# Crystals that contain cobalt: calculated densities of states near the Fermi level

For 17 crystals that contain cobalt, the densities of states near the Fermi level given below were obtained from PBEsol calculations performed in FLEUR MaX-R8.1. The mean atomic mass follows from the formula alone and was not calculated. It should be kept in mind that such calculations do not show whether every crystal listed can be made. Some have so far been described only on paper.

| crystal | mean atomic mass (u) | DOS within 0.2 eV of the Fermi level (states/eV per atom) |
|---|---|---|
| CoIr3Ru2 (Amm2) | 140 | 1.075 |
| CoNiPtW (Pmmm) | 124 | 1.311 |
| CoCuSnBi (P3m1) | 113 | 0.621 |
| FeCoPdPt (Pmmm) | 104 | 0.763 |
| MnCo3Pt2 (P4/mmm) | 104 | 1.145 |
| AlCoPtRu2 (I4mm) | 97 | 1.256 |
| NbCoAgRh (Pmmm) | 91 | 0.253 |
| In2CoNi2 (P3m1) | 81 | 1.159 |
| Co5Ir (C2/m) | 81 | 1.379 |
| Co2NiPd2 (R3m) | 78 | 1.170 |
| TiTaCo6 (P4/mmm) | 73 | 1.116 |
| Co2Mo (cubic Laves) | 71 | 1.674 |
| FeCo4Ni (P3m1) | 58 | 0.919 |
| CoNiSi2Ge2 (R-3m) | 53 | 0.208 |
| CoSi (CsCl type) | 44 | 0.886 |
| CoO (rock salt) | 37 | 1.966 |
| FeCoB2 (Pmn2_1) | 34 | 0.621 |

In this set, density of states near the Fermi level and mean atomic mass do not appear to be related in any clear way.